## Mean nearest-neighbour distance and formation energy of crystals of space group Amm2 that contain silicon

We ran SevenNet-l3i5 calculations in SevenNet for 18 crystals of space group Amm2 that contain silicon. The table gives the resulting mean nearest-neighbour distance and formation energy for each of them.

| crystal | mean nearest-neighbour distance (Å) | formation energy (eV/atom) |
|---|---|---|
| ZrHf2SiO8 | 1.92 | -3.06 |
| Zr2HfSiN2 | 2.25 | -1.03 |
| Ni4Pt2Si3 | 2.32 | -0.60 |
| Ni3Ir2RuSi3 | 2.33 | -0.58 |
| Hf2Co4Si3Ge | 2.36 | -0.71 |
| Ni3PdPt2Si3 | 2.36 | -0.56 |
| Hf2Co4SiGe3 | 2.38 | -0.55 |
| NiWSi | 2.41 | -0.28 |
| VNi2Pd3Si3 | 2.41 | -0.54 |
| CoWSi | 2.43 | -0.34 |
| SiGe7 | 2.45 | 0.00 |
| HfTiV2Si8 | 2.49 | -0.47 |
| HfTiNbVSi8 | 2.50 | -0.50 |
| ZrTiSi4 | 2.55 | -0.63 |
| Zr3Cu2Pd2Si2 | 2.56 | -0.72 |
| Mg14SiAs | 2.97 | 0.01 |
| Mg14SiPb | 3.09 | 0.03 |
| Mg14SiBi | 3.09 | 0.03 |

Crystals with a higher formation energy mostly have a larger mean nearest-neighbour distance as well. NiWSi and Zr3Cu2Pd2Si2 go against this tendency. With a formation energy of -0.28 eV/atom, NiWSi is above Zr3Cu2Pd2Si2 (-0.72 eV/atom), while the mean nearest-neighbour distance of NiWSi, 2.41 Å, is smaller than that of Zr3Cu2Pd2Si2, 2.56 Å. VNi2Pd3Si3 and ZrTiSi4 form a further exception: VNi2Pd3Si3 has the higher formation energy of the two (-0.54 eV/atom against -0.63 eV/atom), but its mean nearest-neighbour distance is smaller than that of ZrTiSi4 (2.41 Å against 2.55 Å).